Below are the static permittivity and effective electron mass of 11 crystals of three elements. They come from PBE calculations in VASP.

| crystal | structure | static relative permittivity | electron mass (mₑ) |
|---|---|---|---|
| SiP2O7 | P6_3/m | 6 | 0.542 |
| HfGeO4 | Pc | 17 | 0.530 |
| Al5InN6 | R3 | 9 | 0.267 |
| RbAlO2 | Pna2_1 | 9 | 0.386 |
| GeSiC2 | P3m1 | 11 | 0.331 |
| YHF2 | P4/mmm | 7 | 1.868 |
| HfSi3O8 | P2 | 19 | 0.904 |
| CsNaTe | P4/nmm | 9 | 0.273 |
| Al2InN3 | Cmc2_1 | 11 | 0.246 |
| HfSiO4 | Cmmm | 25 | 0.514 |
| Mg3ZnO4 | Imm2 | 10 | 0.307 |

In this table, static permittivity and effective electron mass show no clear relation. The effective electron mass ranges from 0.246 mₑ for Al2InN3 to 1.868 mₑ for YHF2.